Overview of effective hole mass, density, mean nearest-neighbour distance and effective electron mass in crystals of space group P3

We ran PBEsol calculations in the unnamed plane-wave code for 7 crystals of space group P3, and the table shows the resulting effective hole mass, density, mean nearest-neighbour distance and effective electron mass. Whether every crystal here can be made is beyond what these calculations show. Some exist only as computed structures.

\begin{tabular}{lrrrr}
\hline
crystal & hole mass (mₑ) & density (g/cm³) & mean nearest-neighbour distance (Å) & electron mass (mₑ) \\
\hline
Sc3Al3Ga2B4N12 & 1.18 & 4.020 & 1.724 & 0.7 \\
Sc3Al3Ga3In2BN12 & 0.77 & 4.872 & 1.894 & 0.2 \\
Sc3Al3Ga2In3BN12 & 0.77 & 4.987 & 1.904 & 0.2 \\
Sc3Al3GaIn4BN12 & 0.73 & 5.116 & 1.914 & 0.2 \\
Al2Ga3InAsN5 & 0.69 & 5.513 & 1.990 & 0.2 \\
Ba2GaIn3O8 & 0.88 & 5.351 & 2.075 & 0.3 \\
MgBe4CdTe6 & 0.36 & 5.074 & 2.485 & 0.4 \\
\hline
\end{tabular}

If you sort by mean nearest-neighbour distance, MgBe4CdTe6 comes out on top with 2.485 Å, while Sc3Al3Ga2B4N12 sits at the bottom with 1.724 Å. Crystals with a larger mean nearest-neighbour distance tend to have a higher density as well, though not in every case. An example that goes the other way: the mean nearest-neighbour distance of MgBe4CdTe6 (2.485 Å) is larger than that of Al2Ga3InAsN5 (1.990 Å), and still MgBe4CdTe6 has a lower density, 5.074 g/cm³ compared with 5.513 g/cm³.